Calculated minimum direct gaps for 11 crystals that contain antimony. Method HSE06@PBE, program GPAW. Before the runs, all structures had been relaxed with r2SCAN. Mean atomic mass is not a calculated result. It follows from the formula.

```
crystal            mean atomic mass (u)  minimum direct gap (eV)
GePbSb2TeSe4 (Cm)                   107                    0.594
AlIn2Sb3 (C222_1)                   104                    0.779
BaCdSbF (P4/nmm)                     98                    0.839
Ga6SbAs5 (P31m)                      76                    0.842
AlGa2SbAs2 (Imm2)                    73                    1.102
BSb (zinc blende)                    66                    3.397
B3Sb2As (Imm2)                       58                    1.891
Sb2O3 (Pccn)                         58                    3.095
Ta2SbAsO8 (P1)                       57                    4.051
K3Sb2Cl9 (P321)                      49                    3.393
Mg2Sb2O7 (C2/m)                      37                    4.246
```

Where the minimum direct gap is larger, the mean atomic mass is mostly lower. BSb and B3Sb2As go against the trend. Minimum direct gap: 3.397 eV and 1.891 eV. Mean atomic mass: 66 u and 58 u, so the mean atomic mass of BSb is higher. Of all entries, Mg2Sb2O7 has the largest minimum direct gap and GePbSb2TeSe4 the smallest (4.246 eV and 0.594 eV).